# Maximum atomic spin moment and density of states near the Fermi level of films with (110) faces

This table holds calculated maximum atomic spin moment and density of states near the Fermi level of 8 films with (110) faces. Method: PBE, program: Quantum ESPRESSO 7.5.

```
crystal       crystal structure                     film  max. spin moment of an atom (μB)  DOS within 0.2 eV of the Fermi level (states/eV per atom)
CoNiPt2(110)               Pmmm                    8.7 Å                               2.1                                                      1.239
FeNi2(110)               I4/mmm                    3.6 Å                               3.0                                                      1.152
MnZn(110)             CsCl type                    8.5 Å                               3.4                                                      0.916
Fe2Ni(110)               I4/mmm                    8.8 Å                               2.9                                                      1.014
FeNi(110)                  P4mm                    7.1 Å                               3.0                                                      1.068
MnNi2Sn(110)            Heusler                    8.6 Å                               3.8                                                      0.652
Fe2CoCu(110)               Pmmm                    4.2 Å                               2.8                                                      1.163
FeRh(110)                     –  11 Å, Fe at the surface                               3.3                                                      0.821
```

Crystals with a larger maximum atomic spin moment mostly have a lower density of states near the Fermi level. An exception: FeNi2(110) has a larger maximum atomic spin moment than Fe2Ni(110) (3.0 μB against 2.9 μB), while its density of states near the Fermi level is higher (1.152 states/eV per atom against 1.014 states/eV per atom). The density of states near the Fermi level is highest for CoNiPt2(110), at 1.239 states/eV per atom, and lowest for MnNi2Sn(110), at 0.652 states/eV per atom.